**Results for crystals of space group P3m1: formation energy, maximum zone-centre phonon frequency without LO shift and lattice parameter a**

The formation energy, maximum zone-centre phonon frequency without LO shift and lattice parameter a of 9 crystals of space group P3m1 follow, all computed in CP2K with revPBE+D3(BJ).

```
crystal     formation energy (eV/atom)  max. phonon at Γ, no LO shift (cm⁻¹)   a (Å)
CdHgTeSe                         -0.22                                166.79  4.4580
CdPbTeSe                         -0.24                                176.36  4.3378
Zn2Hg2SeS3                       -0.49                                334.29  3.9711
Al3As2P                          -0.44                                449.38  3.9217
Si3Ge2PbC2                        0.57                                737.10  3.6284
Si3Ge2SnC2                        0.43                                734.63  3.5824
ZnSnN2                            0.17                                603.56  3.3939
ZnGeN2                            0.00                                755.46  3.1778
ZnSiN2                           -0.52                               1028.83  3.0251
```

A larger lattice parameter a mostly comes with a lower maximum zone-centre phonon frequency without LO shift. Not every pair follows the rule. The lattice parameter a of Si3Ge2PbC2 is larger than that of ZnSnN2, 3.6284 Å against 3.3939 Å, yet its maximum zone-centre phonon frequency without LO shift, 737.10 cm⁻¹, is higher than that of ZnSnN2, 603.56 cm⁻¹. In ZnSiN2 1028.83 cm⁻¹, ZnGeN2 755.46 cm⁻¹, ZnSnN2 603.56 cm⁻¹, only one element changes, moving down its group, and the maximum zone-centre phonon frequency without LO shift drops with every step.